Computed density of states near the Fermi level and change in volume per atom for point defects in crystals that contain tantalum

The following table holds 7 point defects in crystals that contain tantalum together with their density of states near the Fermi level and change in volume per atom, all calculated by me with LDA in Quantum ESPRESSO.

| crystal | crystal structure | defect | DOS within 0.4 eV of the Fermi level (states/eV per atom) | change in volume (%) |
|---|---|---|---|---|
| TaFeS4 | P-6m2 | 25% Br | 0.373 | 4.037 |
| TaNbCN | R3m | Cl-doped, cell of 28 atoms | 0.383 | 3.147 |
| HfTaW2Se8 | P-6m2 | 12.5% P | 0.379 | −2.638 |
| TaSe2 | CdI2 type | 25% P, −3% biaxial strain in the (0001) plane | 0.430 | −4.153 |
| Li2ScTa | Pmm2 | 25% Zn | 0.692 | −4.003 |
| TaNbN2 | P-3m1 | 16.7% O | 0.329 | 0.084 |
| Na2TaZnO4 | P-6m2 | 25% N | 0.079 | −5.328 |

Among these crystals, the density of states near the Fermi level of Li2ScTa with 25% Zn is highest, at 0.692 states/eV per atom, while that of Na2TaZnO4 with 25% N is lowest, at 0.079 states/eV per atom. The change in volume per atom and the density of states near the Fermi level do not appear to be related in any clear way here.